**Computed minimum direct gap and effective electron mass for crystals that contain germanium**

Calculated values of the minimum direct gap and effective electron mass for 9 crystals that contain germanium are summarized below. The calculations used PBEsol as implemented in GPAW 26.7.0. The calculations start from structures that had been relaxed with rev-vdW-DF2. The mean atomic mass needs no calculation, since it follows from the chemical formula alone.

| crystal | structure | mean atomic mass (u) | minimum direct gap (eV) | electron mass (mₑ) |
|---|---|---|---|---|
| GeBi3SbTe7 | P3m1 | 142.88 | 0.34 | 0.110 |
| GeBiSbTe4 | R3m | 130.54 | 0.33 | 0.115 |
| Ge2SbS2I3 | Cmcm | 88.98 | 0.67 | 0.213 |
| Sc3GeSbSe7 | P3m1 | 73.50 | 0.91 | 0.912 |
| Ge3SnSe2S2 | Pm | 69.83 | 0.95 | 0.218 |
| Ge2SeS | Pmc2_1 | 64.07 | 1.02 | 0.234 |
| GeSnS2 | Pmc2_1 | 63.86 | 1.15 | 0.311 |
| GeSn3O4 | Cm | 61.59 | 1.61 | 0.302 |
| Ge4SeS3 | Pm | 58.21 | 1.08 | 0.252 |

The values of the effective electron mass span a range between GeBi3SbTe7, at 0.110 mₑ, and Sc3GeSbSe7, at 0.912 mₑ. The minimum direct gap and the effective electron mass broadly rise together: a larger minimum direct gap usually goes with a larger effective electron mass. Ge4SeS3 runs against this trend. Its minimum direct gap is larger than that of Sc3GeSbSe7 (1.08 eV against 0.91 eV), yet its effective electron mass is smaller (0.252 mₑ against 0.912 mₑ).